**Table of crystals of space group C222 that contain oxygen with lattice parameter a and minimum optical phonon frequency**

Below are 13 crystals of space group C222 that contain oxygen. The columns give their lattice parameter a and minimum optical phonon frequency. These values come from SevenNet-0 calculations in SevenNet 0.13.0.

```json
[
  {"crystal": "Si2CO6", "a (Å)": 4.9466, "min. optical phonon at Γ (cm⁻¹)": -134},
  {"crystal": "TiC2O6", "a (Å)": 4.2883, "min. optical phonon at Γ (cm⁻¹)": -157},
  {"crystal": "Ti2CO6", "a (Å)": 5.5345, "min. optical phonon at Γ (cm⁻¹)": 22},
  {"crystal": "TiGe2O6", "a (Å)": 5.4429, "min. optical phonon at Γ (cm⁻¹)": -67},
  {"crystal": "Ti3VO8", "a (Å)": 5.3723, "min. optical phonon at Γ (cm⁻¹)": -143},
  {"crystal": "TaNbV2O8", "a (Å)": 5.5572, "min. optical phonon at Γ (cm⁻¹)": 66},
  {"crystal": "GeC2O6", "a (Å)": 4.5019, "min. optical phonon at Γ (cm⁻¹)": -224},
  {"crystal": "Ti2SnO6", "a (Å)": 5.8342, "min. optical phonon at Γ (cm⁻¹)": -47},
  {"crystal": "ZrGe2O6", "a (Å)": 5.4671, "min. optical phonon at Γ (cm⁻¹)": -89},
  {"crystal": "Zr2HfSiO8", "a (Å)": 5.5133, "min. optical phonon at Γ (cm⁻¹)": 86},
  {"crystal": "ZrTiV2O8", "a (Å)": 5.4328, "min. optical phonon at Γ (cm⁻¹)": -222},
  {"crystal": "Ge2SnO6", "a (Å)": 5.5191, "min. optical phonon at Γ (cm⁻¹)": -116},
  {"crystal": "TiSi2O6", "a (Å)": 5.1714, "min. optical phonon at Γ (cm⁻¹)": -28}
]
```

The lattice parameter a ranges from 4.2883 Å to 5.8342 Å. The low end is TiC2O6. The high end is Ti2SnO6. Crystals with a higher minimum optical phonon frequency mostly have a larger lattice parameter a as well. This is a tendency, not a strict rule. Compare Zr2HfSiO8 with Ti2SnO6. The minimum optical phonon frequency is higher for Zr2HfSiO8, at 86 cm⁻¹ against -47 cm⁻¹. The lattice parameter a of Zr2HfSiO8, 5.5133 Å, is nevertheless smaller than that of Ti2SnO6, 5.8342 Å. Only one element differs along TiC2O6 4.2883 Å, TiSi2O6 5.1714 Å, TiGe2O6 5.4429 Å. It moves down the periodic table within its group. The lattice parameter a goes up each time. The minimum optical phonon frequency hardly differs between GeC2O6 and ZrTiV2O8. It is -224 cm⁻¹ and -222 cm⁻¹. The lattice parameter a is clearly different, at 4.5019 Å and 5.4328 Å. 4 crystals contain carbon. Their mean lattice parameter a is 4.8178 Å. The mean for the others is 5.4789 Å. Read each negative frequency in the table as an imaginary one. Imaginary frequencies indicate that this arrangement of atoms is not stable.